Point defects in crystals that contain silicon: outward shift of the neighbours, defect formation energy and maximum shift of a host atom

For 9 point defects in crystals that contain silicon I calculated the outward shift of the neighbours, defect formation energy and maximum shift of a host atom with PBE, running the calculations in the unnamed plane-wave code. The table lists the results.

| crystal | crystal structure | defect | mean outward shift of neighbours (Å) | defect formation energy (eV) | max. shift of a host atom (Å) |
|---|---|---|---|---|---|
| Si5GeSn2 | Cm | Si vacancy (site 3 of 3), cell of 31 atoms | −0.25 | 1.77 | 0.655 |
| NiPtSiGe | Pm | Ge vacancy (8-fold site), cell of 31 atoms | −0.06 | 1.18 | 0.215 |
| Ti2Si3Ge | C2 | Ti vacancy (next to 3 Ge and 7 Si), cell of 35 atoms | −0.05 | 3.59 | 0.145 |
| GdScSi2 | Amm2 | Si vacancy (site 1 of 2), cell of 27 atoms | −0.04 | 2.27 | 0.161 |
| WMoSi2Ge2 | Cm | Si vacancy (next to 5 Ge, 3 Mo and 2 W), cell of 35 atoms | −0.03 | 1.85 | 0.207 |
| TiSi2 | Fddd | Si vacancy, +2.4% biaxial strain in the (001) plane, cell of 35 atoms | −0.02 | 2.44 | 0.114 |
| FeCoSi4 | R-3m | Fe vacancy, cell of 23 atoms | 0.02 | 1.46 | 0.033 |
| Si2GeSn | P-4m2 | Ge-on-Si antisite, cell of 32 atoms | 0.04 | −0.14 | 0.045 |
| Si7Ge4Sn | Cm | Si vacancy (site 3 of 7), cell of 23 atoms | 0.14 | 2.01 | 0.742 |

I could not find a clear link between the defect formation energy and the outward shift of the neighbours in these data.